## Computed net spin moment per atom and density of states near the Fermi level of selected crystals of three elements

I calculated the net spin moment per atom and density of states near the Fermi level for 13 crystals of three elements with LDA (VWN), using FLEUR, and list the results below. All structures used here had first been relaxed with PBE+D3(BJ). I did not calculate the mean atomic mass. It follows from the chemical formula.

```
crystal          net moment per atom (μB)  mean atomic mass (u)  DOS within 0.2 eV of the Fermi level (states/eV per atom)
Ce2TeI2 (R-3m)                      0.449                   132                                                      3.385
TaVTe4 (P2/m)                       0.159                   124                                                      0.673
VSnTe4 (P2/m)                       0.000                   113                                                      0.645
HfVSe4 (P2/m)                       0.160                    91                                                      0.561
Fe4Te3Se (P4mm)                     0.936                    86                                                      0.873
VSnSe4 (P-3m1)                      0.181                    81                                                      0.457
VAsBr (P3m1)                        0.000                    69                                                      1.058
NbReS4 (P-6m2)                      0.000                    68                                                      0.748
V2Se2S (P-3m1)                      0.766                    58                                                      0.857
VSnS4 (P2/m)                        0.075                    50                                                      0.521
VMoS4 (P-6m2)                       0.000                    46                                                      0.511
NbVS4 (P-6m2)                       0.113                    45                                                      0.793
ZrVO4 (P-3m1)                       0.167                    34                                                      0.462
```

Averaged over the 4 crystals that contain selenium, the net spin moment per atom is 0.511 μB. For the rest it is 0.107 μB. Sorting by net spin moment per atom does not bring the mean atomic mass into any clear order.